Listed below are 10 films with (100) faces together with their density of states near the Fermi level, mean nearest-neighbour distance, work function and surface energy. Each value comes from a calculation with LDA in SIESTA.

| crystal | crystal structure | film | DOS within 0.2 eV of the Fermi level (states/eV per atom) | mean nearest-neighbour distance (Å) | work function (eV) | surface energy (J/m²) |
|---|---|---|---|---|---|---|
| Y3Au2(100) | P4/mbm | 8.0 Å | 1.1 | 2.871 | 3.098 | 1.608 |
| InNiAg(100) | I4mm | 6.3 Å | 0.6 | 2.556 | 4.354 | 1.497 |
| TiMo(100) | Cmmm | 4.8 Å | 1.3 | 2.533 | 3.201 | 2.994 |
| Al4CuRu(100) | I422 | 9.0 Å | 0.6 | 2.490 | 4.278 | 2.034 |
| TiNiGe2(100) | Pmn2_1 | 7.7 Å | 0.6 | 2.435 | 4.431 | 1.498 |
| WP(100) | Pnma | 8.5 Å | 0.5 | 2.422 | 4.980 | 2.777 |
| Ni2Cu5(100) | C2/m | 8.2 Å | 0.6 | 2.410 | 4.758 | 2.732 |
| NiPdSi2(100) | P2_1 | 4.5 Å | 0.4 | 2.361 | 4.993 | 1.237 |
| NiGe(100) | Pnma | 5.3 Å | 0.5 | 2.315 | 4.642 | 2.136 |
| NiIrSi2(100) | Pmn2_1 | 7.0 Å | 0.5 | 2.282 | 4.951 | 2.585 |

The work function and the density of states near the Fermi level mostly move in opposite directions. A crystal with a larger work function usually has a lower density of states near the Fermi level. Compare TiMo(100) and Y3Au2(100): the work function is larger for TiMo(100) (3.201 eV as opposed to 3.098 eV), yet the density of states near the Fermi level of TiMo(100) is higher, at 1.3 states/eV per atom against 1.1 states/eV per atom. Averaged over the 6 crystals that contain nickel, the work function is 4.688 eV, compared with 3.889 eV for the rest.